**Densities of states near the Fermi level of crystals that contain boron**

For 8 crystals that contain boron, the densities of states near the Fermi level were computed at the LAK level in VASP 6.6.1 and are listed here. Structure relaxation had been done in advance, with rev-vdW-DF2. Unlike the other columns, the mean atomic mass followed directly from the formula.

```
crystal  structure  DOS within 0.2 eV of the Fermi level (states/eV per atom)  mean atomic mass (u)
B2SbN        P-3m1                                                       0.25                 39.35
BSbN2         Pmmn                                                       0.21                 40.15
B2PN         P-3m1                                                       0.27                 16.65
AlBAs2        C2/m                                                       0.03                 46.91
B2AsN        P-3m1                                                       0.23                 27.64
AlBP2         C2/m                                                       0.23                 24.93
B2TeC         P3m1                                                       0.20                 40.31
BSbN2         C2/m                                                       0.08                 40.15
```

At the top of the range for density of states near the Fermi level was B2PN with 0.27 states/eV per atom. At the bottom was AlBAs2 with 0.03 states/eV per atom. As a tendency, a higher mean atomic mass went with a lower density of states near the Fermi level in this table.

An exception to this was found in B2SbN compared with AlBP2: 39.35 u against 24.93 u for the mean atomic mass, which is higher for B2SbN, but 0.25 states/eV per atom against 0.23 states/eV per atom for the density of states near the Fermi level, which is higher for B2SbN. The density of states near the Fermi level showed no steady trend along B2PN 0.27 states/eV per atom, B2AsN 0.23 states/eV per atom, B2SbN 0.25 states/eV per atom, a series in which one element was replaced by the next one down its group. With almost equal mean atomic masses (40.31 u and 40.15 u), B2TeC and BSbN2 (C2/m) still came out with clearly different densities of states near the Fermi level, 0.20 states/eV per atom and 0.08 states/eV per atom.